**Effective hole mass, band gap and effective electron mass of single layers**

The table lists the effective hole mass, band gap and effective electron mass of 7 single layers, all calculated with GLLB-SC in GPAW. The crystal structures had been relaxed with LDA before these calculations.

```
crystal     hole mass (mₑ)  band gap (eV)  electron mass (mₑ)
SnSe                  0.09            1.2                 0.1
Ba2GeSnSe4            0.26            0.8                 0.3
Ba2GeSnTe4            0.33            0.7                 0.3
PtSnSe4               0.46            1.5                 0.5
PtSnS4                0.51            2.1                 0.5
Ga4N3Cl3              2.41            4.5                 0.4
GaIn3Se3S             2.70            2.6                 0.2
```

The table shows a tendency for the effective hole mass to rise along with the band gap. An exception appears between SnSe (band gap 1.2 eV, effective hole mass 0.09 mₑ) and Ba2GeSnTe4 (band gap 0.7 eV, effective hole mass 0.33 mₑ). The band gap is larger for SnSe, but its effective hole mass is smaller. No crystal in the table exceeds the band gap of Ga4N3Cl3, and none falls below that of Ba2GeSnTe4.